**Computed electron affinity and surface energy across films with (110) faces**

For 11 films with (110) faces, the electron affinity and surface energy were calculated with PBE using the unnamed plane-wave code, and the table gives the results.

```
crystal       crystal structure    film  electron affinity (eV)  surface energy (J/m²)
HgSe(110)           zinc blende   6.6 Å                    4.68                  0.160
HgCdSe2(110)             Pmn2_1  11.4 Å                    4.81                  0.183
Cu2P2O7(110)               C2/m   5.2 Å                    6.69                  0.324
AlCuSe2(110)              I-42d   8.0 Å                    3.89                  0.358
SnSe2(110)                I-42d   8.9 Å                    4.85                  0.414
GaSb(110)           zinc blende   6.6 Å                    4.47                  0.471
BaS(110)              rock salt  11.4 Å                    2.02                  0.668
TaAgS3(110)                Cmcm  13.2 Å                    5.49                  0.751
AlP(110)            zinc blende   7.8 Å                    4.32                  0.885
NaLaO2(110)            I4_1/amd   5.1 Å                    1.91                  1.231
BAs(110)            zinc blende  11.9 Å                    4.92                  1.467
```

The surface energy and the electron affinity vary here without an evident connection. At 6.69 eV, the electron affinity of Cu2P2O7(110) is the largest in the set, and at 1.91 eV, that of NaLaO2(110) is the smallest.